Each of the 8 crystals of space group Immm below was calculated with SCAN in VASP, and the table gives the resulting formation energy, band gap and lattice parameter b.

```
crystal    formation energy (eV/atom)  band gap (eV)  b (Å)
Si3SnO8                        -2.560           4.49   6.03
SiGeSn2O8                      -2.076           2.19   6.35
SiSn3O8                        -2.055           2.20   6.53
K2MgO2                         -1.756           1.47   5.24
K2ZnO2                         -1.331           0.78   5.24
K2PdO2                         -1.247           1.85   5.28
Nb2PtSi2                       -0.831           0.00   5.18
Nb2NiSi2                       -0.744           0.00   5.04
```

No crystal here has a formation energy above that of Nb2NiSi2, which is -0.744 eV/atom, and none has one below that of Si3SnO8, which is -2.560 eV/atom. Crystals with a larger band gap mostly have a lower formation energy, though not in every case. This does not hold for SiSn3O8 against SiGeSn2O8. With 2.20 eV its band gap is larger than the 2.19 eV of SiGeSn2O8, but its formation energy is higher: -2.055 eV/atom compared with -2.076 eV/atom. Taking only the 3 crystals that contain tin, the mean formation energy comes to -2.230 eV/atom, against -1.182 eV/atom for the remaining ones.